Below are density and volume per atom of 11 elemental crystals, all computed with PBEsol using the unnamed plane-wave code.

| crystal | structure | density (g/cm³) | volume per atom (Å³) |
|---|---|---|---|
| Ge | Ia-3 | 5.78 | 20.9 |
| Rh | Pm-3m | 10.95 | 15.6 |
| Re | bcc | 21.06 | 14.7 |
| Ir | I4/mmm | 20.56 | 15.5 |
| S | P3_221 | 2.22 | 24.0 |
| Ga | I-43d | 6.53 | 17.7 |
| Rh | bcc | 12.30 | 13.9 |
| Os | P6_3/mmc | 22.65 | 13.9 |
| Bi | fcc | 11.47 | 30.2 |
| Rh | Fmmm | 12.02 | 14.2 |
| Ag | bcc | 10.67 | 16.8 |

With almost equal volumes per atom of 15.6 Å³ and 15.5 Å³, Rh (Pm-3m) and Ir still differ clearly in density: 10.95 g/cm³ against 20.56 g/cm³. Where the volume per atom is larger, the density is usually lower. An exception: Bi has the larger volume per atom (30.2 Å³ against 17.7 Å³ for Ga) but a higher density (11.47 g/cm³ against 6.53 g/cm³). Bi has the larger volume per atom, yet it is denser than Ga. This is because its atoms are heavier on average (208.98 u against 69.72 u). Mean volume per atom: 14.6 Å³ for the 3 crystals that contain rhodium, 19.2 Å³ for the others.